Boron-doped crystals that contain germanium, calculated change in volume per atom, substitution energy and distance to the site's neighbours

The table lists change in volume per atom, substitution energy and distance to the site's neighbours for 12 boron-doped crystals that contain germanium. All values were calculated at the PBE level with GPAW 26.7.0.

| crystal | crystal structure | defect | change in volume (%) | substitution energy (eV) | mean distance to neighbours (Å) |
|---|---|---|---|---|---|
| Si2GeC | P3m1 | B-doped, cell of 36 atoms | 0.65 | -1.507 | 2.0830 |
| Si5Ge3C2 | R3m | B-doped, cell of 30 atoms | -0.04 | 1.150 | 2.0640 |
| Si7Ge | P-4m2 | B-doped, −3% biaxial strain in the (001) plane, cell of 32 atoms | -1.29 | 0.410 | 2.0717 |
| Si5Ge7 | P3m1 | B-doped, cell of 36 atoms | -2.40 | 0.851 | 2.1563 |
| Si4Ge3C | P-43m | B-doped, cell of 32 atoms | -2.60 | 0.835 | 1.7440 |
| Si11Ge | C2 | B-doped, cell of 36 atoms | -2.62 | 0.753 | 2.0770 |
| SiGe3 | R-3m | B-doped, cell of 32 atoms | -2.66 | 0.970 | 2.1674 |
| Si3Ge5 | P3m1 | B-doped, cell of 32 atoms | -2.67 | 0.965 | 2.1791 |
| Si5GeSn2 | R3m | B-doped, cell of 32 atoms | -2.97 | 1.021 | 2.2311 |
| SiGe5 | P3m1 | B-doped, cell of 24 atoms | -3.58 | 1.028 | 2.1788 |
| Ge | P6_3/mmc | B-doped, cell of 32 atoms | -3.64 | 1.095 | 2.1871 |
| SiGe | Cm | B-doped, cell of 24 atoms | -3.70 | 0.955 | 2.1367 |

Of all entries, B-doped Si5GeSn2 has the largest distance to the site's neighbours, 2.2311 Å. B-doped Si4Ge3C has the smallest one, 1.7440 Å. Where the change in volume per atom is larger, the distance to the site's neighbours is usually smaller.

B-doped Si2GeC breaks the pattern when set beside B-doped Si4Ge3C. Its change in volume per atom is larger (0.65 % against -2.60 %). Its distance to the site's neighbours, however, is larger (2.0830 Å against 1.7440 Å). The comparison of B-doped Si3Ge5 with B-doped SiGe gives one more exception. Here B-doped Si3Ge5 has the larger change in volume per atom of the two, at -2.67 % compared with -3.70 %. But B-doped Si3Ge5 has a larger distance to the site's neighbours, at 2.1791 Å compared with 2.1367 Å for B-doped SiGe. Averaged over the 3 crystals that contain carbon, the distance to the site's neighbours is 1.9637 Å. For the rest it is 2.1539 Å.

Defect energies are given for atoms exchanged with the pure elements. The defects themselves are neutral.